### The minimum direct gaps of crystals that contain oxygen from calculation

We calculated the minimum direct gaps of 10 crystals that contain oxygen with HSE06, using the unnamed code, and collected the results in the table below. Structural relaxation had been performed beforehand with PBE. Unlike the other columns, the mean atomic mass was derived from the formula rather than calculated.

```
crystal,mean atomic mass (u),minimum direct gap (eV)
ScHO2 (Pnma),19.49,6.5
Ba2CaTeO6 (I4/m),53.83,4.8
YCuO2 (R-3m),46.11,4.1
ZrTiPb2O6 (Pmm2),64.95,3.7
TiSO5 (Pnma),22.85,3.6
BiFeO3 (R3c),62.56,3.3
PbTiO3 (cubic perovskite),60.61,2.8
AlInCdO4 (R3m),45.46,2.5
Zn3CdO4 (Pm),46.57,1.9
BaTiAl2O6 (P4/mmm),33.52,1.7
```

The values gave no indication of a clear link between the mean atomic mass and the minimum direct gap. The crystals YCuO2 and Zn3CdO4 had nearly the same mean atomic mass (46.11 u and 46.57 u) but clearly different values of minimum direct gap (4.1 eV and 1.9 eV).